# Crystals that contain arsenic: estimated Vickers hardness, longitudinal speed of sound, band gap and bulk modulus

Calculations with PBEsol in Quantum ESPRESSO gave the estimated Vickers hardness, longitudinal speed of sound, band gap and bulk modulus of 6 crystals that contain arsenic shown in the table.

| crystal | structure | estimated Vickers hardness (GPa) | longitudinal speed of sound (km/s) | band gap (eV) | bulk modulus (GPa) |
|---|---|---|---|---|---|
| GaBAs2 | I-42d | 10.8 | 5.98 | 0.8 | 99.33 |
| Al4AsP3 | P3m1 | 6.5 | 7.16 | 1.6 | 82.77 |
| Al5As3P2 | I-4m2 | 6.3 | 6.46 | 1.3 | 77.55 |
| Al4SbAs2P | P-42m | 5.7 | 5.78 | 0.5 | 69.60 |
| In3BAs4 | P-43m | 4.9 | 4.42 | 0.0 | 67.83 |
| AlIn3As4 | P-43m | 4.4 | 4.36 | 0.2 | 60.01 |

Crystals with a larger band gap tend to have a higher longitudinal speed of sound. One exception: band gap is 0.2 eV for AlIn3As4 and 0.0 eV for In3BAs4, while longitudinal speed of sound is 4.36 km/s for AlIn3As4 and 4.42 km/s for In3BAs4, so the longitudinal speed of sound of AlIn3As4 is lower despite its larger band gap. For the 3 entries that contain phosphorus, the mean band gap is 1.1 eV. It is 0.3 eV for all other entries.